For this exercise I calculated the minimum direct gaps of 10 crystals of space group Cm that contain sulfur with PBE0@PBE, running GPAW 26.7.0, and collected the results in the table below. I took crystal structures that had already been relaxed with r2SCAN+D3(BJ). Only the mean atomic mass is not a calculated result here. The formula determines it.

| crystal | minimum direct gap (eV) | mean atomic mass (u) |
|---|---|---|
| Bi2Sb2Te5S | 0.947 | 133.15 |
| Sb2Te2S | 1.355 | 106.16 |
| In6Se5S | 1.717 | 92.99 |
| Zr2Se3S | 1.964 | 75.24 |
| ZrHf2Se4S2 | 2.340 | 92.02 |
| Hf2SeS3 | 2.423 | 88.69 |
| Ga4In2SeS5 | 2.525 | 62.32 |
| Al8Te2Se3S3 | 2.607 | 50.26 |
| WMoSe2S2 | 2.615 | 83.64 |
| W3MoTeS7 | 2.661 | 83.29 |

- No crystal in the table has a minimum direct gap above that of W3MoTeS7 (2.661 eV) or below that of Bi2Sb2Te5S (0.947 eV).
- A larger minimum direct gap tends to come with a lower mean atomic mass here, although the pattern is not strict.
- Not every pair fits. The mean atomic mass of Hf2SeS3 is higher than that of Zr2Se3S (88.69 u against 75.24 u), although the minimum direct gap of Hf2SeS3 is larger (2.423 eV against 1.964 eV).
- Another pair that breaks the pattern is WMoSe2S2 and Ga4In2SeS5. Of the two, WMoSe2S2 has the larger minimum direct gap (2.615 eV against 2.525 eV), but its mean atomic mass of 83.64 u is higher than the 62.32 u found for Ga4In2SeS5.
- A similar minimum direct gap does not guarantee a similar mean atomic mass. For Al8Te2Se3S3 I get 2.607 eV and 50.26 u, for WMoSe2S2 2.615 eV and 83.64 u.
- If I take only the 7 crystals that contain selenium, the mean minimum direct gap is 2.313 eV. Without them it is 1.654 eV.